Overview of density and lattice parameter a in crystals of space group R3 that contain oxygen

Below are the density and lattice parameter a of 18 crystals of space group R3 that contain oxygen. Every value was computed with PBEsol using SIESTA.

\begin{tabular}{lrr}
\hline
crystal & density (g/cm³) & a (Å) \\
\hline
Na2Sb2S3O3 & 3.90 & 5.47 \\
Mg2CdO3 & 4.34 & 5.87 \\
ScAl2GaO6 & 4.55 & 4.98 \\
Li2ZrMoO6 & 4.60 & 5.19 \\
Sc3InO6 & 4.82 & 5.38 \\
ScAl2RuO6 & 5.02 & 5.04 \\
TiFe3O6 & 5.34 & 4.93 \\
Sc2GaInO6 & 5.37 & 5.29 \\
MgZn3Cd2O6 & 5.64 & 5.84 \\
LiAlSn2O6 & 5.65 & 5.24 \\
Na2TaNbO6 & 5.81 & 5.50 \\
ScGa2InO6 & 5.97 & 5.25 \\
GaCuSiSnO6 & 6.06 & 5.14 \\
Li2NbBiO6 & 6.08 & 5.26 \\
ScIn3O6 & 6.36 & 5.50 \\
LaFe2SbO6 & 6.82 & 5.44 \\
Ti2RuBiO6 & 7.32 & 5.46 \\
HfCd2GeO6 & 8.27 & 5.43 \\
\hline
\end{tabular}

The density ranges from 3.90 g/cm³ for Na2Sb2S3O3 up to 8.27 g/cm³ for HfCd2GeO6. Across these crystals, the density and the lattice parameter a do not appear to be related in any obvious way.